**Lattice parameter c and mean nearest-neighbour distance of crystals of space group Imma that contain ruthenium from calculation**

Using VASP 6.6.1 with PBEsol, we calculated the lattice parameter c and mean nearest-neighbour distance of 8 crystals of space group Imma that contain ruthenium, and the results are collected in the table.

| crystal | c (Å) | mean nearest-neighbour distance (Å) |
|---|---|---|
| SrPtRu | 8.100 | 2.78 |
| TiNbCoRu | 6.108 | 2.64 |
| CeFeRu | 7.441 | 2.61 |
| CeCoRu | 7.495 | 2.61 |
| NbCoRu | 6.892 | 2.55 |
| RuPbO3 | 5.637 | 2.09 |
| SrRuO3 | 5.591 | 2.07 |
| CaRuO3 | 5.465 | 2.03 |

At 8.100 Å, the lattice parameter c of SrPtRu is the largest listed. CaRuO3 sits at the other end with 5.465 Å. Across the table, lattice parameter c mostly increases along with mean nearest-neighbour distance, so a larger mean nearest-neighbour distance tends to mean a larger lattice parameter c. TiNbCoRu and CeFeRu run against this tendency: TiNbCoRu has the larger mean nearest-neighbour distance of the two (2.64 Å against 2.61 Å), yet its lattice parameter c is smaller (6.108 Å against 7.441 Å). Crystals that contain oxygen, 3 in all, reach a mean lattice parameter c of 5.564 Å. The remaining ones come to 7.207 Å.